Calculated band gap, density and volume per atom for crystals that contain selenium

Using LDA in ABINIT 10.8.3, we calculated the band gap, density and volume per atom of 8 crystals that contain selenium, which the table below summarizes. No calculation enters the mean atomic mass, which is fixed by the chemical formula.

| crystal | mean atomic mass (u) | band gap (eV) | density (g/cm³) | volume per atom (Å³) |
|---|---|---|---|---|
| Na4SeS (P4/mmm) | 33.8 | 2.2 | 2.4 | 23.063 |
| Na2Se (antifluorite) | 41.7 | 2.0 | 2.8 | 24.475 |
| MgBeSe2 (P3m1) | 47.8 | 2.6 | 3.8 | 20.667 |
| MgZnSe2 (R3m) | 61.9 | 1.6 | 4.4 | 23.388 |
| ZnIn2Se4 (I-4) | 87.3 | 0.8 | 5.7 | 25.421 |
| ZnCd3Se4 (P-43m) | 89.8 | 0.6 | 5.8 | 25.630 |
| ZrSe2 (P4_2/nmc) | 83.1 | 0.3 | 6.1 | 22.727 |
| HgCdSe2 (R3m) | 117.7 | 0.0 | 7.1 | 27.483 |

MgBeSe2 has the largest band gap in the table, and HgCdSe2 has the smallest band gap. Where the band gap is larger, the density is usually lower. Compared with Na4SeS, MgBeSe2 has a larger band gap (2.6 eV against 2.2 eV) but a higher density (3.8 g/cm³ against 2.4 g/cm³), contrary to the trend.